Crystals with the zinc-blende structure: effective electron mass, static permittivity, lattice parameter a and electronic permittivity

We calculated the effective electron mass, static permittivity, lattice parameter a and electronic permittivity of 7 crystals with the zinc-blende structure with r2SCAN in the unnamed plane-wave code, and the results are listed below.

```
crystal  electron mass (mₑ)  static relative permittivity  a (Å)  electronic relative permittivity
BSb                   0.325                         11.39   5.25                              10.8
GaP                   0.303                         11.39   5.45                               9.4
BAs                   0.287                          9.37   4.78                               9.3
BP                    0.303                          8.83   4.54                               8.7
ZnSe                  0.125                          9.47   5.67                               6.4
BN                    0.376                          6.93   3.61                               4.5
MgSe                  0.214                          6.67   5.95                               4.2
```

Looking down the lattice parameter a column, the largest value belongs to MgSe (5.95 Å) and the smallest to BN (3.61 Å). The lattice parameter a and the effective electron mass mostly pull in opposite directions here: a larger lattice parameter a usually comes with a smaller effective electron mass. Not all crystals follow this pattern. The lattice parameter a is larger for BSb (5.25 Å) than for BP (4.54 Å), whereas the effective electron mass of BSb (0.325 mₑ) is larger than that of BP (0.303 mₑ). The 4 crystals that contain boron have a mean lattice parameter a of 4.54 Å. The others average 5.69 Å. With only one element changing down its group, the lattice parameter a climbs steadily: BN 3.61 Å, BP 4.54 Å, BAs 4.78 Å, BSb 5.25 Å.